For 14 crystals of space group Cmcm, the table gives the density and volume per atom as calculated with LDA in the unnamed code. Unlike the other columns, the mean atomic mass is fixed by the formula alone.

| crystal | mean atomic mass (u) | density (g/cm³) | volume per atom (Å³) |
|---|---|---|---|
| PbSe | 143 | 8.9 | 26.69 |
| CuI | 95 | 6.4 | 24.67 |
| As | 75 | 6.2 | 20.17 |
| Ga | 70 | 6.7 | 17.34 |
| ZrSi2 | 49 | 5.1 | 16.02 |
| Pt | 195 | 20.6 | 15.73 |
| HfSi2 | 78 | 8.4 | 15.52 |
| Al6Ru | 38 | 4.1 | 15.21 |
| Ir | 192 | 21.2 | 15.04 |
| TiSi2 | 35 | 4.2 | 13.60 |
| KHCO2 | 17 | 2.3 | 12.39 |
| Co | 59 | 9.7 | 10.10 |
| Ga2O3 | 37 | 7.0 | 8.95 |
| Al2O3 | 20 | 4.3 | 7.95 |

A higher mean atomic mass mostly goes with a larger volume per atom. A counterexample is Ir, whose mean atomic mass of 192 u is higher than the 70 u of Ga, while its volume per atom, 15.04 Å³, is smaller than the 17.34 Å³ found for Ga. Pt and CuI form another exception. Although the mean atomic mass of Pt is higher (195 u against 95 u), its volume per atom is smaller (15.73 Å³ against 24.67 Å³).

The slightly smaller volumes usual for LDA lead to densities slightly above measured ones.